Crystals of space group P6_3/mmc that contain arsenic: mean nearest-neighbour distance and density

This table gives calculated values of the mean nearest-neighbour distance and density for 12 crystals of space group P6_3/mmc that contain arsenic, obtained with r2SCAN in VASP 6.6.1.

```
crystal,mean nearest-neighbour distance (Å),density (g/cm³)
MoAs,2.5498,8.756
Nb2AsC,2.3417,7.879
CaAuAs,2.7765,7.699
Zr3As,3.0036,7.182
Nb2SiAs,2.5516,6.847
ZrAs,2.7072,6.730
SrAgAs,2.8647,6.006
CaInAs,3.0718,4.962
ScAs,2.6813,3.946
NaBeAs,2.5077,3.188
Li3As,2.5347,2.508
Na3As,2.9346,2.443
```

No crystal in the table exceeds the density of MoAs, which is 8.756 g/cm³, and none falls below that of Na3As, which is 2.443 g/cm³. The table shows no clear relation between mean nearest-neighbour distance and density. Although the mean nearest-neighbour distance of MoAs (2.5498 Å) is close to that of Li3As (2.5347 Å), the density of MoAs is 8.756 g/cm³, clearly different from the 2.508 g/cm³ of Li3As.